**Crystals that contain gallium and their band gap, effective electron mass and effective hole mass**

For 18 crystals that contain gallium, the band gap, effective electron mass and effective hole mass were obtained from PBE calculations carried out with Quantum ESPRESSO 7.5, and the results are collected in the following table. The mean atomic mass is not a result of the calculations but follows directly from the chemical formula.

```
crystal               band gap (eV)  mean atomic mass (u)  electron mass (mₑ)  hole mass (mₑ)
GaB2PN2 (P3m1)                  0.8                 25.06                0.42           0.376
AlGaSbP (I2_12_12_1)            0.4                 62.36                0.09           0.145
Sc4GaN5 (C2/m)                  0.5                 31.96                0.31           0.445
GaAl3As4 (P-43m)                1.0                 56.29                0.14           0.182
Ga4AsP3 (P-43m)                 1.2                 55.84                0.09           0.163
GaInB2N4 (P-42m)                1.8                 32.77                0.26           0.477
Al5GaSb2As4 (P1)                0.8                 62.32                0.08           0.173
Sc5Ga2InN8 (P1)                 1.5                 36.94                0.30           0.534
ScAl2Ga2N5 (P1)                 1.9                 30.84                0.41           0.575
Al2GaIn3N6 (P3m1)               0.4                 46.02                0.09           0.323
Lu4AlGa3O12 (R3)                3.3                 56.40                0.35           1.885
GaInB2N4 (Pm)                   1.9                 32.77                0.36           0.704
GaInBi2O6 (P-6m2)               1.4                 69.85                0.40           1.392
AlGa4InN6 (P3m1)                0.8                 42.06                0.15           0.560
AlGaS3 (R3c)                    1.4                 38.58                0.15           0.638
Ga6AsN5 (P31m)                  0.8                 46.94                0.11           0.309
Zn3Ga2O6 (R3m)                  0.9                 39.23                0.18           0.930
Al4GaSb5 (R3m)                  0.5                 78.65                0.05           0.113
```

As a rule, those crystals whose effective hole mass is larger also have an effective electron mass that is larger. Not every pair follows the trend. Zn3Ga2O6, whose effective hole mass is larger than that of GaB2PN2 (0.930 mₑ versus 0.376 mₑ), has an effective electron mass of 0.18 mₑ, which is smaller than the 0.42 mₑ found for GaB2PN2. The 3 crystals that contain oxygen have a mean effective hole mass of 1.402 mₑ, compared with 0.381 mₑ for the others.